## Bromine-doped crystals that contain sulfur compared by gap between filled and empty levels, change in volume per atom, maximum atomic spin moment and distance to the site's neighbours

The table lists gap between filled and empty levels, change in volume per atom, maximum atomic spin moment and distance to the site's neighbours for 6 bromine-doped crystals that contain sulfur, all calculated at the PBEsol level with the unnamed plane-wave code.

| crystal | crystal structure | defect | gap between filled and empty levels (eV) | change in volume (%) | max. spin moment of an atom (μB) | mean distance to neighbours (Å) |
|---|---|---|---|---|---|---|
| GeSnSeS3 | P1 | Br-doped, cell of 36 atoms | 0.132 | 1.9 | 0.14 | 2.70 |
| Ag5PS4Cl2 | Amm2 | Br-doped, cell of 36 atoms | 0.120 | 1.7 | 0.16 | 2.68 |
| Cu2AgPS4 | Pmn2_1 | Br-doped, cell of 32 atoms | 0.000 | 2.7 | 0.16 | 2.60 |
| CdCu2GeS4 | Pmn2_1 | Br-doped, cell of 32 atoms | 0.000 | 2.4 | 0.17 | 2.63 |
| GeS2 | Fdd2 | Br-doped, cell of 36 atoms | 0.378 | -5.9 | 0.20 | 2.70 |
| NaCrS2 | R-3m | Br-doped, cell of 28 atoms | 0.000 | 2.2 | 2.82 | 2.69 |

The 3 crystals that contain germanium have a mean gap between filled and empty levels of 0.170 eV. The others average 0.040 eV. The change in volume per atom mostly runs against the gap between filled and empty levels here, with some exceptions. Not every pair fits. Br-doped GeSnSeS3 has 0.132 eV for the gap between filled and empty levels and Br-doped Ag5PS4Cl2 has 0.120 eV, but the change in volume per atom of Br-doped GeSnSeS3 (1.9 %) is larger than that of Br-doped Ag5PS4Cl2 (1.7 %).